Band gap, density and volume per atom across crystals that contain magnesium

Listed are 10 crystals that contain magnesium with their band gap, density and volume per atom, as calculated with RPBE in VASP. The mean atomic mass is derived from the formula rather than computed. With RPBE, volumes usually come out slightly large and densities correspondingly slightly low.

| crystal | structure | band gap (eV) | density (g/cm³) | mean atomic mass (u) | volume per atom (Å³) |
|---|---|---|---|---|---|
| MgPbSe2 | P4/mmm | 0.000 | 6.0 | 97.36 | 26.90 |
| MgCdSe2 | R3m | 1.323 | 4.2 | 73.66 | 29.42 |
| Li2MgBi | P4/mmm | 0.000 | 4.6 | 61.79 | 22.14 |
| MgZn | Pmma | 0.000 | 4.0 | 44.84 | 18.70 |
| Mg3ZnS4 | Pm-3m | 0.193 | 3.1 | 33.32 | 18.05 |
| MgAl | R-3m | 0.000 | 2.1 | 25.64 | 19.95 |
| Mg2Si | antifluorite | 0.273 | 1.9 | 25.56 | 21.96 |
| MgO | zinc blende | 3.461 | 2.7 | 20.15 | 12.57 |
| MgO2 | I4_1/amd | 0.000 | 2.3 | 18.77 | 13.36 |
| LiMg | CsCl type | 0.000 | 1.2 | 15.62 | 20.97 |

The highest density is found for MgPbSe2 and the lowest density for LiMg, at 6.0 g/cm³ and 1.2 g/cm³. Crystals with a higher mean atomic mass mostly have a higher density. An exception: the mean atomic mass of MgAl is higher than that of MgO (25.64 u against 20.15 u), whereas its density is lower (2.1 g/cm³ against 2.7 g/cm³). MgAl has heavier atoms than MgO, yet its volume per atom of 19.95 Å³, against 12.57 Å³, outweighs this and makes it the less dense crystal. A further deviation concerns Mg2Si and MgO2. Although Mg2Si has the higher mean atomic mass (25.56 u, compared with 18.77 u for MgO2), its density is lower, at 1.9 g/cm³ compared with 2.3 g/cm³ for MgO2. The larger volume per atom of Mg2Si, 21.96 Å³ against 13.36 Å³ for MgO2, explains why it is less dense than MgO2 although its atoms are heavier.